Calculated maximum gap near the Fermi level and distance to the site's neighbours for point defects in crystals that contain oxygen

This table collects calculated maximum gap near the Fermi level and distance to the site's neighbours for 9 point defects in crystals that contain oxygen. The method throughout is r2SCAN, and the program is the unnamed code.

```json
[
  {"crystal": "InCuO2", "crystal structure": "R-3m", "defect": "3.12% S", "max. gap near the Fermi level (eV)": 0.679, "mean distance to neighbours (Å)": 1.9972},
  {"crystal": "BaTiO3", "crystal structure": "Amm2", "defect": "Ni-doped, cell of 40 atoms", "max. gap near the Fermi level (eV)": 1.032, "mean distance to neighbours (Å)": 1.9522},
  {"crystal": "MgZn4O5", "crystal structure": "R3m", "defect": "Ga-doped, cell of 30 atoms", "max. gap near the Fermi level (eV)": 1.110, "mean distance to neighbours (Å)": 1.8814},
  {"crystal": "PbTiO3", "crystal structure": "P4mm", "defect": "8.33% V", "max. gap near the Fermi level (eV)": 1.230, "mean distance to neighbours (Å)": 1.9030},
  {"crystal": "WO3", "crystal structure": "P4/nmm", "defect": "Hf-doped, cell of 32 atoms", "max. gap near the Fermi level (eV)": 1.573, "mean distance to neighbours (Å)": 2.0209},
  {"crystal": "KSbO3", "crystal structure": "R-3", "defect": "Ag-doped, cell of 40 atoms", "max. gap near the Fermi level (eV)": 2.554, "mean distance to neighbours (Å)": 2.7711},
  {"crystal": "TaBiO4", "crystal structure": "P-1", "defect": "Zr-doped, cell of 24 atoms", "max. gap near the Fermi level (eV)": 2.821, "mean distance to neighbours (Å)": 2.1060},
  {"crystal": "Ba3Nb2O8", "crystal structure": "R-3m", "defect": "3.12% S", "max. gap near the Fermi level (eV)": 4.607, "mean distance to neighbours (Å)": 2.2995},
  {"crystal": "Al2O3", "crystal structure": "C2/m", "defect": "Cd-doped, cell of 40 atoms", "max. gap near the Fermi level (eV)": 4.871, "mean distance to neighbours (Å)": 2.0556}
]
```

- The maximum gap near the Fermi level and the distance to the site's neighbours tend to go together here. Where the maximum gap near the Fermi level is larger, the distance to the site's neighbours is mostly larger as well.
- One exception is Cd-doped Al2O3. Its maximum gap near the Fermi level is larger than that of Ag-doped KSbO3 (4.871 eV against 2.554 eV), yet its distance to the site's neighbours is smaller (2.0556 Å against 2.7711 Å).
- The largest maximum gap near the Fermi level in the table belongs to Cd-doped Al2O3 (4.871 eV). The smallest maximum gap near the Fermi level belongs to InCuO2 with 3.12% S (0.679 eV).